Computed maximum gap near the Fermi level, change in volume per atom and distance to the site's neighbours for point defects in crystals that contain scandium

The following table presents calculated values of the maximum gap near the Fermi level, change in volume per atom and distance to the site's neighbours for 8 point defects in crystals that contain scandium. The calculations were performed in VASP with r2SCAN.

```
crystal    crystal structure                      defect  max. gap near the Fermi level (eV)  change in volume (%)  mean distance to neighbours (Å)
LaScAl2O6               Imm2  Ge-doped, cell of 40 atoms                               4.139                   0.6                             1.90
ScZnGaO4                 R3m   N-doped, cell of 28 atoms                               2.227                   0.6                             2.14
YSc4N5                  Immm                    12.5% Ti                               0.276                  -2.2                             2.18
Y2Sc2InN5                R3m  Sn-doped, cell of 40 atoms                               0.907                  -0.5                             2.27
Sc3InN4                Pm-3m                     6.25% C                               0.813                   0.6                             2.29
ScAl2GaO6              P-3m1                    4.17% Cl                               3.744                   4.5                             2.32
YScO3                    R3c                    8.33% Cl                               4.639                   7.0                             2.69
LuScB2S6                 R-3   Y-doped, cell of 40 atoms                               2.002                   0.7                             2.74
```

On the whole, the maximum gap near the Fermi level is larger where the change in volume per atom is larger. The tendency does not hold for Y-doped LuScB2S6 and Ge-doped LaScAl2O6. The change in volume per atom is 0.7 % for Y-doped LuScB2S6 and 0.6 % for Ge-doped LaScAl2O6, but the maximum gap near the Fermi level of Y-doped LuScB2S6, 2.002 eV, is smaller than the 4.139 eV of Ge-doped LaScAl2O6.